## Calculated Fermi velocity and density of states near the Fermi level for crystals that contain tantalum

This table contains calculated values of Fermi velocity and density of states near the Fermi level for 9 crystals that contain tantalum. The calculations used LAK and were carried out in VASP. Atomic positions and cell parameters were taken from a preceding PBEsol relaxation. Unlike the other quantities, the mean atomic mass requires no calculation of the crystal. It is fixed by the formula.

| crystal | structure | mean Fermi velocity (×10⁵ m/s) | mean atomic mass (u) | DOS within 0.2 eV of the Fermi level (states/eV per atom) |
|---|---|---|---|---|
| TaRu | R-3m | 4.244 | 141.01 | 1.062 |
| TaVN2 | P3m1 | 3.148 | 64.98 | 0.286 |
| TaSiC2 | R3m | 3.776 | 58.26 | 0.350 |
| TaAs | wurtzite | 4.168 | 127.94 | 1.105 |
| TiTaRe2 | Pmmm | 6.173 | 150.31 | 0.459 |
| TaNbN2 | P3m1 | 3.250 | 75.47 | 0.221 |
| TaMo | R-3m | 6.188 | 138.45 | 0.834 |
| HfTaCN | P3m1 | 5.250 | 96.36 | 0.175 |
| TaN | NiAs type | 5.258 | 97.48 | 0.232 |

The highest Fermi velocity in the table belongs to TaMo (6.188 ×10⁵ m/s), the lowest to TaVN2 (3.148 ×10⁵ m/s). On the whole, Fermi velocity follows mean atomic mass. Entries with a higher mean atomic mass mostly show a higher Fermi velocity.

The tendency does not hold for TaRu compared with TaN. Although the mean atomic mass of TaRu is higher (141.01 u against 97.48 u), its Fermi velocity, 4.244 ×10⁵ m/s, is lower than the 5.258 ×10⁵ m/s of TaN. TaAs and HfTaCN also run counter to the tendency. Of the two, TaAs has the higher mean atomic mass (127.94 u versus 96.36 u), while its Fermi velocity is lower (4.168 ×10⁵ m/s versus 5.250 ×10⁵ m/s). A close match in mean atomic mass between TaRu and TaMo (141.01 u, 138.45 u) is accompanied by a clear difference in Fermi velocity (4.244 ×10⁵ m/s, 6.188 ×10⁵ m/s).